**Computed band gap and effective electron mass for crystals that contain oxygen**

We calculated the band gap and effective electron mass of 6 crystals that contain oxygen with WC in ABINIT 10.8.3. The table collects the results. Prior to these calculations, the structures were relaxed with PBEsol. Mean atomic masses are taken from the formulas, not from the calculations.

```
crystal             band gap (eV)  electron mass (mₑ)  mean atomic mass (u)
HfSnPb2O6 (P4/mmm)            2.4               0.282                 80.76
ZrTiPb2O6 (R3m)               2.6               1.184                 64.95
RbKSn2O3 (R-3m)               0.9               0.268                 58.57
CaHfSO2 (P4/mmm)              2.1               0.443                 56.53
Ba2ZrTiO6 (Amm2)              2.7               0.666                 50.97
SiO2 (I-42d)                  5.9               0.559                 20.03
```

A larger effective electron mass mostly goes with a larger band gap. One exception is ZrTiPb2O6, whose effective electron mass (1.184 mₑ) is larger than that of SiO2 (0.559 mₑ) while its band gap (2.6 eV) is smaller than that of SiO2 (5.9 eV). Of all entries, ZrTiPb2O6 has the largest effective electron mass and RbKSn2O3 the smallest effective electron mass, with 1.184 mₑ and 0.268 mₑ. With WC, band gaps usually come out smaller than in measurements.